## Crystals of space group Pm: volume per atom and density

Listed below are 16 crystals of space group Pm together with their volume per atom and density, as calculated in the unnamed plane-wave code at the r2SCAN level. The mean atomic mass is simply read off from the formula of each crystal, not obtained from the calculations.

| crystal | volume per atom (Å³) | mean atomic mass (u) | density (g/cm³) |
|---|---|---|---|
| ZrC | 13.60 | 52 | 6.3 |
| Ga4AsN3 | 13.79 | 49 | 6.0 |
| In4SbAs3 | 30.13 | 101 | 5.6 |
| Ga3AlN4 | 11.13 | 37 | 5.4 |
| Ge5CN8 | 11.27 | 35 | 5.1 |
| Ga4As3P | 22.09 | 67 | 5.0 |
| Ge2SiN4 | 11.65 | 33 | 4.7 |
| Y3AlN4 | 15.67 | 44 | 4.6 |
| Ga4SbP3 | 22.21 | 62 | 4.6 |
| Ge3C3N8 | 9.45 | 26 | 4.6 |
| GeC2N4 | 7.91 | 22 | 4.6 |
| Al4SbN3 | 15.31 | 34 | 3.7 |
| SiC5N8 | 6.80 | 14 | 3.5 |
| Si3C3N8 | 8.31 | 17 | 3.3 |
| Si5CN8 | 9.71 | 19 | 3.2 |
| Si7C | 17.33 | 26 | 2.5 |

As a general trend, a crystal with a higher mean atomic mass tends to have a higher density too. The trend does not hold for Ga4SbP3 and Ge5CN8. Although the mean atomic mass of Ga4SbP3 is higher (62 u against 35 u), its density of 4.6 g/cm³ is lower than the 5.1 g/cm³ of Ge5CN8. Although the atoms of Ga4SbP3 are heavier, it is less dense than Ge5CN8. The reason is that they take up more room: the volume per atom is 22.21 Å³ for Ga4SbP3 against 11.27 Å³ for Ge5CN8, and density is mean atomic mass divided by volume per atom. Of the crystals listed, ZrC has the highest density (6.3 g/cm³) and Si7C the lowest (2.5 g/cm³). Of the crystals in the table, 5 contain silicon. Their density averages 3.4 g/cm³, against 5.0 g/cm³ for the others.